Calculations with GPAW at the HSE06@PBE level supply the band gaps of the 14 crystals of space group P2_1/c assembled in the table. All crystals were first relaxed at the r2SCAN level, and these structures were then used throughout. Only the mean atomic mass is independent of the calculations, being determined by the formula alone.

```json
[
  {"crystal": "Li2SO4", "mean atomic mass (u)": 15.7, "band gap (eV)": 8.13},
  {"crystal": "NaCO2", "mean atomic mass (u)": 16.7, "band gap (eV)": 5.17},
  {"crystal": "K2CO3", "mean atomic mass (u)": 23.0, "band gap (eV)": 5.83},
  {"crystal": "ZrSiO4", "mean atomic mass (u)": 30.6, "band gap (eV)": 4.61},
  {"crystal": "GeSnO4", "mean atomic mass (u)": 42.6, "band gap (eV)": 2.93},
  {"crystal": "I2O5", "mean atomic mass (u)": 47.7, "band gap (eV)": 4.04},
  {"crystal": "Sr2ZrHfO6", "mean atomic mass (u)": 54.1, "band gap (eV)": 5.79},
  {"crystal": "WO3", "mean atomic mass (u)": 58.0, "band gap (eV)": 3.35},
  {"crystal": "KAuCl4", "mean atomic mass (u)": 63.0, "band gap (eV)": 2.75},
  {"crystal": "HgP4", "mean atomic mass (u)": 64.9, "band gap (eV)": 1.20},
  {"crystal": "Ba2Sb2O5", "mean atomic mass (u)": 66.5, "band gap (eV)": 2.64},
  {"crystal": "TaNO", "mean atomic mass (u)": 70.3, "band gap (eV)": 3.31},
  {"crystal": "SiPb2Se4", "mean atomic mass (u)": 108.3, "band gap (eV)": 2.36},
  {"crystal": "CsSb", "mean atomic mass (u)": 127.3, "band gap (eV)": 1.05}
]
```

Taken together, the entries show the band gap falling as the mean atomic mass grows in most cases, so that a higher mean atomic mass mostly goes with a smaller band gap. A counterexample is provided by Sr2ZrHfO6, whose mean atomic mass is higher than that of ZrSiO4 (54.1 u against 30.6 u) while its band gap is larger (5.79 eV against 4.61 eV). A mean band gap of 4.58 eV is found for the 10 crystals that contain oxygen, whereas the others reach an average of 1.84 eV. The band gap spans the range from 1.05 eV for CsSb to 8.13 eV for Li2SO4.